Point defects in crystals that contain nitrogen and their outward shift of the neighbours and defect formation energy

The table lists the outward shift of the neighbours and defect formation energy of 8 point defects in crystals that contain nitrogen. All values were calculated with PET-OMat-S in UPET.

| crystal | crystal structure | defect | mean outward shift of neighbours (Å) | defect formation energy (eV) |
|---|---|---|---|---|
| AlGa2N3 | P3m1 | Ga vacancy (site 2 of 4), cell of 47 atoms | 0.186 | 6.8 |
| GaInAsN | R3m | As-on-In antisite, cell of 28 atoms | 0.026 | 2.1 |
| Sc3TiN4 | Pm-3m | Ti-on-Sc antisite, cell of 32 atoms | -0.055 | 0.4 |
| ScInN2 | C2/m | N vacancy (next to 4 In and 2 Sc), cell of 23 atoms | -0.011 | 1.5 |
| ZrTi4N5 | C2/m | Ti vacancy (site 2 of 2), cell of 29 atoms | 0.092 | 3.1 |
| TaNb3N4 | Pmm2 | Nb-on-Ta antisite, cell of 32 atoms | 0.018 | 0.1 |
| TaNbN | P3m1 | N vacancy, cell of 26 atoms | 0.027 | 2.5 |
| Ti2InN3 | P-3m1 | N vacancy (next to 6 Ti), cell of 23 atoms | 0.070 | 4.0 |

The defect formation energy ranges from 0.1 eV for the Nb-on-Ta antisite in TaNb3N4 to 6.8 eV for the Ga vacancy in AlGa2N3. In most cases, a larger outward shift of the neighbours comes with a higher defect formation energy. The Ti vacancy in ZrTi4N5 and the N vacancy in Ti2InN3 break the pattern. The outward shift of the neighbours is 0.092 Å for the Ti vacancy in ZrTi4N5 and 0.070 Å for the N vacancy in Ti2InN3. The defect formation energy is 3.1 eV for the Ti vacancy in ZrTi4N5 and 4.0 eV for the N vacancy in Ti2InN3, so that of the Ti vacancy in ZrTi4N5 is lower.